## Calculated Fermi velocity and density of states near the Fermi level of elemental crystals

This table holds calculated Fermi velocity and density of states near the Fermi level for 11 elemental crystals, obtained with r2SCAN in GPAW. The structures had been relaxed beforehand with PBE.

| crystal | structure | mean Fermi velocity (×10⁵ m/s) | DOS within 0.2 eV of the Fermi level (states/eV per atom) |
|---|---|---|---|
| Pd | hcp | 2.47 | 2.321 |
| Sc | hcp | 2.38 | 1.900 |
| V | bcc | 4.06 | 1.693 |
| Nb | bcc | 5.80 | 1.465 |
| Ta | bcc | 6.07 | 1.275 |
| Bi | Pm-3m | 17.49 | 0.527 |
| Sn | I4_1/amd | 13.02 | 0.464 |
| S | Cmmm | 15.24 | 0.438 |
| W | bcc | 8.48 | 0.392 |
| Ge | I4_1/amd | 13.87 | 0.383 |
| Cu | fcc | 11.41 | 0.290 |

A higher Fermi velocity tended to go with a lower density of states near the Fermi level. A counterexample was Bi compared with Cu. Its Fermi velocity of 17.49 ×10⁵ m/s exceeded the 11.41 ×10⁵ m/s of Cu, but its density of states near the Fermi level of 0.527 states/eV per atom was higher than the 0.290 states/eV per atom of Cu.

A further exception appeared when Sn was compared with W. Despite the higher Fermi velocity of Sn (13.02 ×10⁵ m/s, against 8.48 ×10⁵ m/s for W), the density of states near the Fermi level of Sn came out higher: 0.464 states/eV per atom for Sn and 0.392 states/eV per atom for W. At the top of the range in density of states near the Fermi level stood Pd with 2.321 states/eV per atom, and at the bottom Cu with 0.290 states/eV per atom.